Here are band gap, mean nearest-neighbour distance and effective electron mass for 6 crystals that contain copper. The calculations used r2SCAN and were carried out in VASP. The mean atomic mass follows directly from the formula of each crystal.

| crystal | structure | band gap (eV) | mean nearest-neighbour distance (Å) | mean atomic mass (u) | electron mass (mₑ) |
|---|---|---|---|---|---|
| YCuO2 | R-3m | 3.0 | 1.93 | 46.1 | 0.68 |
| VMnCuO4 | Cmcm | 1.0 | 1.82 | 33.3 | 3.46 |
| AlGa2Cu3O6 | C2/m | 1.6 | 1.88 | 37.8 | 0.54 |
| ScCuSe2 | I-42d | 1.3 | 2.48 | 66.6 | 1.09 |
| Na2CaYCuS4 | P-42m | 1.9 | 2.56 | 40.8 | 0.52 |
| NbCu3Se4 | P-43m | 1.5 | 2.45 | 74.9 | 1.07 |

The effective electron mass ranges from 0.52 mₑ for Na2CaYCuS4 to 3.46 mₑ for VMnCuO4. A larger band gap tends to go with a smaller effective electron mass. YCuO2 and AlGa2Cu3O6 are one exception to this. The band gap of YCuO2 is larger (3.0 eV against 1.6 eV). Its effective electron mass is larger (0.68 mₑ against 0.54 mₑ).